Elastic constant C11, Debye temperature and shear modulus of crystals that contain lutetium from calculation

The table below collects the calculated elastic constant C11, Debye temperature and shear modulus of 8 crystals that contain lutetium, obtained with MACE-MPA-0+D3(BJ) in MACE 0.3.16.

<table>
<tr><th>crystal</th><th>structure</th><th>C11 (GPa)</th><th>elastic Debye temperature (K)</th><th>shear modulus (GPa)</th></tr>
<tr><td>LaLuAl2O6</td><td>P-3m1</td><td>192.86</td><td>460.22</td><td>63.68</td></tr>
<tr><td>Lu2GaInSe6</td><td>P-6m2</td><td>78.85</td><td>159.05</td><td>12.53</td></tr>
<tr><td>Lu2O3</td><td>R-3c</td><td>301.69</td><td>402.08</td><td>81.73</td></tr>
<tr><td>LuAl3O6</td><td>R3</td><td>378.81</td><td>647.11</td><td>104.92</td></tr>
<tr><td>LuAl2GaO6</td><td>R3</td><td>359.31</td><td>587.95</td><td>95.38</td></tr>
<tr><td>Lu2GaInO6</td><td>P-6m2</td><td>250.31</td><td>405.76</td><td>66.18</td></tr>
<tr><td>LuTaSi2O8</td><td>I-4</td><td>430.52</td><td>583.25</td><td>107.39</td></tr>
<tr><td>LuScO3</td><td>R32</td><td>301.87</td><td>485.38</td><td>81.80</td></tr>
</table>

At the top of the range in elastic constant C11 stands LuTaSi2O8 with 430.52 GPa, while Lu2GaInSe6, with 78.85 GPa, sits at the bottom. The order by elastic constant C11 and the order by shear modulus coincide for every crystal in the table.